### The effective hole mass and band gap of crystals that contain zinc

Using GLLB-SC in GPAW 26.7.0, we calculated the effective hole mass and band gap of 19 crystals that contain zinc, and the results are collected in the table below. The crystal structures had already been relaxed with PBE before these calculations were made.

| crystal | structure | hole mass (mₑ) | band gap (eV) |
|---|---|---|---|
| Zn4HgTe5 | Imm2 | 0.17 | 1.042 |
| Y2ZnSe4 | I-42m | 0.96 | 2.939 |
| Zn5Hg3S8 | P3m1 | 0.46 | 1.330 |
| MgZn2CdSe4 | P-42m | 0.35 | 2.379 |
| CaZnCdS3 | P3m1 | 0.76 | 2.875 |
| Zn3Be2Te3SeS | Pm | 0.31 | 1.204 |
| MgZn2O3 | P3m1 | 1.11 | 3.066 |
| MgZnSe2 | P6_3mc | 0.42 | 2.776 |
| Zn2Cd2Te3Se | Pmm2 | 0.20 | 1.207 |
| Zn2CdHgTe4 | Cm | 0.16 | 0.740 |
| Zn3HgS4 | P3m1 | 0.53 | 1.786 |
| Ba5Sr3Zn4S12 | Pm | 0.89 | 4.029 |
| Zn3Be2Te3Se2 | R3m | 0.31 | 1.419 |
| Zn6Te4SeS | C222 | 0.23 | 1.681 |
| Zn5CdS6 | P3m1 | 0.65 | 2.838 |
| ZnTe | P6_3mc | 0.22 | 1.757 |
| ZnCdPb6Se8 | P2/m | 0.26 | 1.106 |
| MgZn2Cd3S6 | P3m1 | 0.55 | 2.778 |
| MgZnSeS | Pmm2 | 0.51 | 3.590 |

Of all the crystals here, MgZn2O3 has the largest effective hole mass, at 1.11 mₑ, and Zn2CdHgTe4 the smallest effective hole mass, at 0.16 mₑ. The band gap and the effective hole mass move together for most of these crystals, a larger band gap generally coming with a larger effective hole mass. The comparison of ZnTe with Zn3Be2Te3SeS goes against the trend. With 1.757 eV to 1.204 eV, ZnTe has the larger band gap, but with 0.22 mₑ to 0.31 mₑ, its effective hole mass is the smaller of the two. A mean effective hole mass of 0.23 mₑ for the 7 crystals that contain tellurium compares with 0.62 mₑ for all the others.